## Calculated maximum shift of a host atom and maximum gap near the Fermi level for phosphorus vacancies

The table lists the maximum shift of a host atom and maximum gap near the Fermi level of 10 phosphorus vacancies, calculated with r2SCAN in the unnamed plane-wave code.

```
crystal	crystal structure	defect	max. shift of a host atom (Å)	max. gap near the Fermi level (eV)
Al5GaP6	Cm	P vacancy (site 3 of 6), cell of 47 atoms	0.30	1.2
InP	zinc blende	P vacancy, cell of 31 atoms	0.22	1.0
GaAlP2	P3m1	P vacancy (next to 1 Al and 3 Ga), cell of 35 atoms	0.19	1.0
SrCaCd4P4	C2/m	P vacancy (next to 2 Ca, 4 Cd and 1 Sr), cell of 29 atoms	0.36	0.7
BeSnAsP	Cc	P vacancy, cell of 31 atoms	0.50	0.5
Ga3In4AsP6	Cm	P vacancy (site 2 of 6), cell of 27 atoms	0.46	0.4
Ga2In4As3P3	Cm	P vacancy (site 3 of 3), cell of 35 atoms	0.80	0.4
HgP4	P2_1/c	P vacancy (next to 2 P), cell of 39 atoms	0.75	0.4
ZnSnAsP	Cc	P vacancy, cell of 31 atoms	0.50	0.3
AlIn5SbAs3P2	P1	P vacancy (next to 1 Al and 3 In), cell of 35 atoms	0.49	0.3
```

Compared pair by pair, the crystal whose maximum shift of a host atom is larger usually has the smaller maximum gap near the Fermi level. The P vacancy in Ga2In4As3P3 and the P vacancy in ZnSnAsP go against this tendency. The P vacancy in Ga2In4As3P3 has the larger maximum shift of a host atom (0.80 Å against 0.50 Å), yet its maximum gap near the Fermi level is larger: 0.4 eV against 0.3 eV.

The same happens with the P vacancy in HgP4 and the P vacancy in AlIn5SbAs3P2: the P vacancy in HgP4 has the larger maximum shift of a host atom, 0.75 Å versus 0.49 Å, while its maximum gap near the Fermi level, 0.4 eV, is larger than that of the P vacancy in AlIn5SbAs3P2, 0.3 eV. The maximum shift of a host atom ranges from 0.19 Å for the P vacancy in GaAlP2 to 0.80 Å for the P vacancy in Ga2In4As3P3.